Calculated density of states near the Fermi level and maximum atomic spin moment for crystals that contain phosphorus

The values in the following table are the density of states near the Fermi level and maximum atomic spin moment of 6 crystals that contain phosphorus. I obtained them from PBEsol calculations carried out in Quantum ESPRESSO 7.5. The column of mean atomic mass needs no calculation, since the formula fixes it.

```
crystal  structure  mean atomic mass (u)  DOS within 0.2 eV of the Fermi level (states/eV per atom)  max. spin moment of an atom (μB)
Cr3GeP     P-42_1m                  51.9                                                      0.604                              1.56
SrMn2P2      P-3m1                  51.9                                                      0.681                              1.72
Mn3P4         Immm                  41.2                                                      0.582                              3.22
MnFeP2      Pmn2_1                  43.2                                                      0.626                              0.76
BaMn2P2      P-3m1                  61.8                                                      0.730                              1.75
FeNiPBr       P3m1                  56.4                                                      0.835                              0.32
```

- The density of states near the Fermi level ranges from 0.582 states/eV per atom for Mn3P4 to 0.835 states/eV per atom for FeNiPBr.
- I see a general tendency for the density of states near the Fermi level to be higher in crystals whose mean atomic mass is higher.
- The tendency does not hold for Cr3GeP and MnFeP2: with 51.9 u the mean atomic mass of Cr3GeP is higher than the 43.2 u of MnFeP2, while the density of states near the Fermi level of Cr3GeP, 0.604 states/eV per atom, is lower than that of MnFeP2, 0.626 states/eV per atom.